### Computed band gap, density and mean nearest-neighbour distance for a set of crystals that contain silicon

We begin with a table of 8 crystals that contain silicon and their band gap, density and mean nearest-neighbour distance. The values come from calculations with LDA, carried out in GPAW. The mean atomic mass in the table is not a result of the calculations. It follows directly from the formula.

<table>
<tr><th>crystal</th><th>structure</th><th>band gap (eV)</th><th>density (g/cm³)</th><th>mean nearest-neighbour distance (Å)</th><th>mean atomic mass (u)</th></tr>
<tr><td>Si2GeN4</td><td>Pm</td><td>3.78</td><td>3.996</td><td>1.749</td><td>26</td></tr>
<tr><td>YTaSi2O8</td><td>I-4</td><td>3.51</td><td>6.513</td><td>1.734</td><td>38</td></tr>
<tr><td>Si2Ge</td><td>P-3m1</td><td>0.28</td><td>3.471</td><td>2.363</td><td>43</td></tr>
<tr><td>Hf2SiSnO8</td><td>I-4m2</td><td>3.70</td><td>7.542</td><td>1.825</td><td>53</td></tr>
<tr><td>Si3Ge2PbC2</td><td>P3m1</td><td>0.00</td><td>6.002</td><td>2.100</td><td>58</td></tr>
<tr><td>SiGe2</td><td>P3m1</td><td>0.53</td><td>4.489</td><td>2.393</td><td>58</td></tr>
<tr><td>PdSi</td><td>Pmmn</td><td>0.00</td><td>8.155</td><td>2.479</td><td>67</td></tr>
<tr><td>Ru4Si3Ge</td><td>R3</td><td>0.18</td><td>8.968</td><td>2.384</td><td>70</td></tr>
</table>

If we compare the band gap with the mean atomic mass, we see a general tendency for a larger band gap to come with a lower mean atomic mass. The tendency is not without exceptions. Compare Ru4Si3Ge with Si3Ge2PbC2: the band gap of Ru4Si3Ge, 0.18 eV, is larger than the 0.00 eV of Si3Ge2PbC2, and yet the mean atomic mass of Ru4Si3Ge, 70 u, is higher than that of Si3Ge2PbC2, 58 u.

Band gaps calculated with LDA are usually smaller than measured ones.